For 20 crystals of two elements I calculated the density of states near the Fermi level, volume per atom and formation energy with TPSS, using VASP. The results are in the table.

| crystal | structure | DOS within 0.2 eV of the Fermi level (states/eV per atom) | volume per atom (Å³) | formation energy (eV/atom) |
|---|---|---|---|---|
| TiN | WC type | 0.666 | 9.8 | -1.4820 |
| MoN | rock salt | 0.854 | 10.2 | -0.0497 |
| Ni5Si3 | Cmmm | 0.442 | 10.7 | -0.5402 |
| MnNi3 | Cu3Au type | 0.860 | 11.0 | -0.1239 |
| TaN | P-62m | 0.096 | 11.5 | -1.1919 |
| CoS | NiAs type | 0.751 | 12.4 | -0.2557 |
| ZnCu | CsCl type | 0.244 | 12.4 | -0.1007 |
| TiCu3 | Cu3Au type | 1.387 | 13.1 | 0.1336 |
| NiRh5 | P-6m2 | 1.816 | 13.3 | 0.0706 |
| TiS | NiAs type | 0.547 | 14.8 | -1.4967 |
| ZnPt3 | Cu3Au type | 0.910 | 14.8 | -0.3291 |
| Ti6O | P-31m | 0.733 | 15.0 | -0.8428 |
| NiMo5 | P-6m2 | 1.132 | 15.1 | 0.3619 |
| TaRu | CsCl type | 1.506 | 15.7 | -0.2703 |
| CuHg | CsCl type | 0.257 | 16.2 | 0.1406 |
| Nb3Pt | Pm-3n | 1.316 | 17.4 | -0.3727 |
| RhPb | P6/mmm | 0.370 | 21.1 | -0.0330 |
| CaGa2 | P6/mmm | 0.470 | 22.7 | -0.5102 |
| AlSb | rock salt | 0.568 | 23.5 | 0.0560 |
| SiPb3 | R3m | 0.268 | 36.7 | 0.4996 |

I could not see any clear link between the density of states near the Fermi level and the formation energy in these results. The lowest density of states near the Fermi level belonged to TaN (0.096 states/eV per atom) and the highest density of states near the Fermi level to NiRh5 (1.816 states/eV per atom).